The band gaps given here for 19 crystals that contain hafnium were obtained by calculation, with PBE as the method and PySCF 2.15.1 as the code. Structural relaxation was carried out earlier with PBEsol, and the relaxed structures served as input for these calculations. The mean atomic mass is not a calculated result. It follows directly from the chemical formula.

```
crystal        structure  band gap (eV)  mean atomic mass (u)
Hf4AlGaC2          P-6m2           0.00                   104
Hf2Ag             I4/mmm           0.00                   155
HfZnCdPd            Pmmm           0.00                   116
HfTaC2            P4/mmm           0.00                    96
HfNb                R-3m           0.00                   136
Hf2ZnSi           P4/mmm           0.00                   113
HfN            rock salt           0.00                    96
HfVN2              P-6m2           0.00                    64
Sr2HfPbO6         P4/mmm           0.91                    66
HfGeSn2N4             Cm           1.20                    68
HfPtSi      half-Heusler           1.39                   134
Sr2HfTiO6         P4/mbm           1.99                    50
HfTiO4             P-4m2           2.37                    48
BaSrHfPbO6         F-43m           2.56                    71
HfSi4GeN8             Pm           2.82                    34
BaSrZrHfO6         F-43m           3.44                    59
Ca2ZrHfO6          Fm-3m           3.47                    45
Sr2HfSnO6         P4/mcc           3.57                    57
CsRbHfF6            P3m1           7.47                    57
```

In general, a higher mean atomic mass goes along with a smaller band gap in these crystals, with some exceptions. A counterexample appears with HfPtSi and HfVN2: with 134 u against 64 u, HfPtSi has the higher mean atomic mass, and still its band gap is larger, at 1.39 eV compared with 0.00 eV. The comparison of CsRbHfF6 with HfSi4GeN8 gives another exception. Although the mean atomic mass of CsRbHfF6 is higher at 57 u, against 34 u for HfSi4GeN8, its band gap of 7.47 eV is larger than the 2.82 eV found for HfSi4GeN8. Band gaps calculated with PBE are usually smaller than measured ones.